This page collects the calculated volume per atom, formation energy and net spin moment per atom of 17 crystals that contain iron, obtained with PBE in VASP 6.6.1. Mean atomic masses come from the formulas, not from the calculations.

| crystal | volume per atom (Å³) | mean atomic mass (u) | formation energy (eV/atom) | net moment per atom (μB) |
|---|---|---|---|---|
| FeB3C (P2_1/c) | 7.27 | 20 | 0.12 | 0.000 |
| VFeB (Pmma) | 9.52 | 39 | -0.57 | 0.000 |
| Nb3Fe20B6 (Fm-3m) | 10.56 | 50 | -0.26 | 1.150 |
| Mn4Fe8Si3Ge (R3m) | 11.05 | 51 | -0.28 | 0.392 |
| Ca2Fe5B4 (Fmmm) | 11.90 | 37 | -0.23 | 0.517 |
| LuFe4B (P6/mmm) | 12.66 | 68 | -0.27 | 1.273 |
| Fe7Re2Mo4 (R-3m) | 12.74 | 88 | -0.03 | 0.000 |
| YV2Fe10 (Immm) | 12.88 | 58 | -0.07 | 1.280 |
| LuFe9Ge2 (I4_1/amd) | 13.25 | 69 | -0.12 | 1.549 |
| LaCrFeO4 (R3m) | 13.91 | 44 | -2.07 | 1.117 |
| Mn2Fe2Pt11Ge5 (R-3m) | 15.36 | 137 | -0.18 | 0.747 |
| Y3Fe5Ge (Imma) | 17.73 | 69 | -0.03 | 1.107 |
| CaGa4Fe (Pmma) | 17.85 | 62 | -0.30 | 0.122 |
| Ti2FeNiSn2 (P-4m2) | 17.93 | 75 | -0.31 | 0.269 |
| Y3Fe2Si3 (Cmcm) | 18.30 | 58 | -0.68 | 0.000 |
| Sc2In9Fe3 (Ama2) | 20.66 | 92 | 0.01 | 0.000 |
| La9Y2In9Fe4 (Cmmm) | 26.87 | 112 | -0.32 | 0.226 |

There is no clear link between volume per atom and net spin moment per atom here. Y3Fe5Ge (17.73 Å³) and CaGa4Fe (17.85 Å³) hardly differ in volume per atom, but their net spin moment per atom is 1.107 μB and 0.122 μB. The 4 crystals that contain germanium have a mean net spin moment per atom of 0.949 μB, the others one of 0.458 μB.

Measured volumes are usually slightly smaller than those from PBE, so its densities are slightly low. These calculations say nothing about whether each crystal can be made, and some of them have only been proposed on paper.